## Volume per atom and formation energy across crystals with the antifluorite structure

Tabulated are calculated volume per atom and formation energy (PBEsol, ABINIT 10.8.3) for 12 crystals with the antifluorite structure.

```
crystal	volume per atom (Å³)	formation energy (eV/atom)
Li2Se	17.576	-1.255
Li2Te	22.385	-1.025
Al2Pt	17.078	-0.883
Ga2Pt	17.330	-0.591
Ga2Au	18.799	-0.250
In2Au	23.314	-0.245
Mg2Pb	26.663	-0.087
Ag2S	18.872	0.015
Mg2Cd	24.728	0.042
In2Sn	29.996	0.057
In2Pb	31.820	0.150
Ag2Pb	23.735	0.334
```

Among these crystals, In2Pb shows the largest volume per atom and Al2Pt the smallest, with 31.820 Å³ and 17.078 Å³. Where the volume per atom is larger, the formation energy is usually higher too. Counter to this, the formation energy of Li2Se (-1.255 eV/atom) is lower than that of Al2Pt (-0.883 eV/atom), although Li2Se has the larger volume per atom (17.576 Å³ against 17.078 Å³). Similar volume per atom (17.576 Å³ for Li2Se, 17.330 Å³ for Ga2Pt) does not imply similar formation energy here: -1.255 eV/atom against -0.591 eV/atom.